The following table gives calculated values for the electron affinity and minimum direct gap of 15 films with (110) faces. The calculations were carried out in VASP 6.6.1 with HSE06+D3(BJ). These calculations start from crystal structures that had been relaxed with PBEsol.

```
crystal        crystal structure                     film  electron affinity (eV)  minimum direct gap (eV)
LiAsSe2(110)                C2/m                   10.9 Å                     4.5                    0.940
InSb(110)            zinc blende                    9.2 Å                     3.5                    1.490
InAs(110)            zinc blende                    8.6 Å                     3.8                    1.526
CdGeAs2(110)               I-42d                    4.2 Å                     4.2                    1.585
GaCuSe2(110)               I-42d                    5.9 Å                     4.5                    1.832
AlSb(110)            zinc blende                    8.7 Å                     4.0                    1.874
SrTe(110)              rock salt                   14.0 Å                     2.4                    2.324
BAs(110)                       –  14 Å, As at the surface                     4.5                    2.327
Zn5S3O2(110)                   –   10 Å, O at the surface                     3.7                    2.497
CuI(110)             zinc blende                   10.6 Å                     2.6                    2.943
SiC(110)             zinc blende          9.2 Å, H-capped                     2.8                    2.979
SnC(110)             zinc blende          7.1 Å, H-capped                     2.1                    3.012
Zn5Se2S3(110)                  –  10 Å, Se at the surface                     3.1                    3.251
ZnS(110)                       –   10 Å, S at the surface                     3.1                    3.661
LiCl(110)              rock salt                   14.3 Å                     1.3                    6.383
```

If we separate the 4 crystals that contain arsenic from the rest, we find an average electron affinity of 4.2 eV for this group and 3.0 eV for the remaining crystals. The table suggests an inverse connection between electron affinity and minimum direct gap. Crystals with a larger electron affinity usually show a smaller minimum direct gap. The tendency does not hold for every pair. Compare BAs(110) and InSb(110): BAs(110) has the larger electron affinity (4.5 eV against 3.5 eV), while its minimum direct gap is larger (2.327 eV against 1.490 eV).